This table holds calculated maximum gap near the Fermi level and substitution energy for 16 indium-doped crystals. The method was PBE, run in GPAW.

\begin{tabular}{lrrrr}
\hline
crystal & crystal structure & defect & max. gap near the Fermi level (eV) & substitution energy (eV) \\
\hline
CdPtF6 & R-3 & In-doped, cell of 32 atoms & 1.976 & -3.338 \\
Al2SbAs & P-4m2 & In-doped, cell of 32 atoms & 0.615 & 0.323 \\
GeSnSe4 & I-4 & In-doped, cell of 30 atoms & 1.317 & 0.484 \\
Cd2SeS & P3m1 & In-doped, cell of 36 atoms & 0.500 & 0.685 \\
ZnCdSe2 & R3m & In-doped, cell of 28 atoms & 0.528 & 0.879 \\
Zn3CdSe4 & P-43m & In-doped, cell of 32 atoms & 0.774 & 1.042 \\
HfNiSn & half-Heusler & In-doped, cell of 24 atoms & 0.367 & 1.095 \\
GePbB2O6 & R-3 & In-doped, cell of 40 atoms & 1.694 & 1.224 \\
Si13Ge3 & Cm & In-doped, cell of 32 atoms & 0.211 & 1.250 \\
Si4Ge & Imma & In-doped, cell of 30 atoms & 0.297 & 1.264 \\
ZnBeSe2 & I-42d & In-doped, cell of 32 atoms & 1.688 & 1.691 \\
SiS2 & – & In-doped, sheet, cell of 24 atoms & 3.115 & 1.874 \\
Ba2TiSnO6 & Fm-3m & In-doped, cell of 40 atoms & 2.694 & 1.884 \\
SiC & Imm2 & In-doped, cell of 30 atoms & 0.239 & 2.135 \\
Na3ScCl6 & P2\_1/c & In-doped, cell of 40 atoms & 3.856 & 4.130 \\
WS2 & – & In-doped, sheet, cell of 36 atoms & 0.763 & 4.971 \\
\hline
\end{tabular}

In-doped Na3ScCl6 has the largest maximum gap near the Fermi level in the table, at 3.856 eV. In-doped Si13Ge3 has the smallest maximum gap near the Fermi level, at 0.211 eV. There is no clear link between maximum gap near the Fermi level and substitution energy in this table. In-doped Zn3CdSe4 and In-doped WS2 have almost the same maximum gap near the Fermi level: 0.774 eV and 0.763 eV. Their substitution energy differs clearly, 1.042 eV against 4.971 eV. We treat neutral defects only. Their energies refer to exchange of atoms with the pure elements.